Point defects in crystals that contain tantalum: change in volume per atom, distance to the site's neighbours and density of states near the Fermi level

For 8 point defects in crystals that contain tantalum, the change in volume per atom, distance to the site's neighbours and density of states near the Fermi level were calculated with HSE06 in the unnamed plane-wave code. The results are listed in the table below.

\begin{tabular}{lrrrrr}
\hline
crystal & crystal structure & defect & change in volume (\%) & mean distance to neighbours (Å) & DOS within 0.4 eV of the Fermi level (states/eV per atom) \\
\hline
TaAl3 & I4/mmm & Pb-doped, cell of 36 atoms & 1.923 & 2.8958 & 0.14 \\
TaMoN & P4/nmm & V-doped, cell of 24 atoms & -1.188 & 2.1843 & 0.23 \\
TaC & rock salt & 12.5\% Al & -1.482 & 2.1745 & 0.25 \\
TaGe2 & P6\_222 & Sb-doped, cell of 27 atoms & 1.698 & 2.8546 & 0.26 \\
Ta2GaC & P6\_3/mmc & Hg-doped, cell of 32 atoms & 1.280 & 2.9991 & 0.30 \\
Ta4Nb4CN3 & P3m1 & W-doped, cell of 48 atoms & -0.263 & 2.1396 & 0.32 \\
TiTaAl2 & P4/mmm & Ga-doped, cell of 32 atoms & -0.157 & 2.8401 & 0.44 \\
Ta15W & Pm-3m & Zr-doped, cell of 32 atoms & 0.765 & 2.9546 & 1.06 \\
\hline
\end{tabular}

In most of the table, where the change in volume per atom is larger, the distance to the site's neighbours is larger as well. Pb-doped TaAl3 and Hg-doped Ta2GaC run against this tendency. Although the change in volume per atom of Pb-doped TaAl3 is larger, 1.923 % as against 1.280 %, its distance to the site's neighbours (2.8958 Å) is smaller than that of Hg-doped Ta2GaC (2.9991 Å). The change in volume per atom is largest for Pb-doped TaAl3 (1.923 %) and smallest for TaC with 12.5% Al (-1.482 %).